The table lists the electronic permittivity, minimum direct gap and maximum zone-centre phonon frequency without LO shift of 8 crystals that contain yttrium, calculated with r2SCAN in the unnamed plane-wave code.

\begin{tabular}{lrrrr}
\hline
crystal & structure & electronic relative permittivity & minimum direct gap (eV) & max. phonon at Γ, no LO shift (cm⁻¹) \\
\hline
YGa2N3 & P-3m1 & 8.432 & 1.82 & 637 \\
YAuO2 & P6\_3/mmc & 5.118 & 3.07 & 682 \\
Y2InCu3O6 & C2/m & 4.766 & 2.18 & 673 \\
YCuO2 & R-3m & 4.633 & 2.95 & 679 \\
YAgO2 & P6\_3/mmc & 4.599 & 3.22 & 650 \\
YIn3O6 & R3 & 4.247 & 2.70 & 603 \\
Y2Si2O7 & P2\_1/m & 3.099 & 6.11 & 1052 \\
LuYF6 & P2/m & 2.310 & 7.61 & 468 \\
\hline
\end{tabular}

These results do not tie the electronic permittivity to the maximum zone-centre phonon frequency without LO shift in any consistent way. Y2Si2O7 tops the table in maximum zone-centre phonon frequency without LO shift with 1052 cm⁻¹. LuYF6 sits at the bottom with 468 cm⁻¹.